The ionisation energy, electron affinity and minimum direct gap of 14 films with (110) faces were calculated with rSCAN, using VASP 6.6.1, and are collected in the table. The crystal structures had previously been relaxed with PBEsol.

| crystal | crystal structure | film | ionisation energy (eV) | electron affinity (eV) | minimum direct gap (eV) |
|---|---|---|---|---|---|
| ScInN2(110) | P4/mmm | 6.8 Å | 3.91 | 3.74 | 0.832 |
| BN(110) | zinc blende | 7.6 Å | 6.90 | 3.86 | 3.688 |
| KHS(110) | Pmc2_1 | 4.1 Å | 4.52 | 1.01 | 3.513 |
| Pb5Te2Se3(110) | C2/m | 8.3 Å | 4.88 | 3.72 | 1.166 |
| V2Cd2O7(110) | C2/m | 10.9 Å | 7.58 | 4.61 | 3.087 |
| SiC(110) | zinc blende | 6.2 Å, H-capped | 5.42 | 2.56 | 2.858 |
| GaAlN2(110) | P4/mmm | 4.1 Å | 4.61 | 3.14 | 2.421 |
| ZrO2(110) | I4_1/amd | 7.1 Å | 6.20 | 2.41 | 3.788 |
| AlN(110) | – | 11 Å, Al at the surface | 5.88 | 2.82 | 3.294 |
| AgCl(110) | rock salt | 9.6 Å | 5.69 | 4.33 | 1.443 |
| C(110) | diamond | 22.7 Å, H-capped | 3.03 | 0.71 | 2.324 |
| CsI(110) | CsCl type | 19.1 Å | 5.21 | 1.07 | 4.139 |
| TiPtGe(110) | half-Heusler | 12.5 Å | 4.47 | 4.26 | 0.241 |
| SiO2(110) | I-42d | 8.8 Å | 8.57 | 4.35 | 4.258 |

Crystals with a higher ionisation energy mostly have a larger minimum direct gap as well. The tendency does not hold for V2Cd2O7(110) and CsI(110). Although V2Cd2O7(110) has the higher ionisation energy of the two (7.58 eV, 5.21 eV), its minimum direct gap of 3.087 eV is smaller than the 4.139 eV of CsI(110). For the 3 crystals that contain oxygen, the mean minimum direct gap is 3.711 eV. The remaining crystals give 2.356 eV. The extremes of minimum direct gap are SiO2(110) with 4.258 eV and TiPtGe(110) with 0.241 eV. With almost equal ionisation energies, 4.52 eV for KHS(110) and 4.47 eV for TiPtGe(110), the two still differ clearly in minimum direct gap (3.513 eV, 0.241 eV).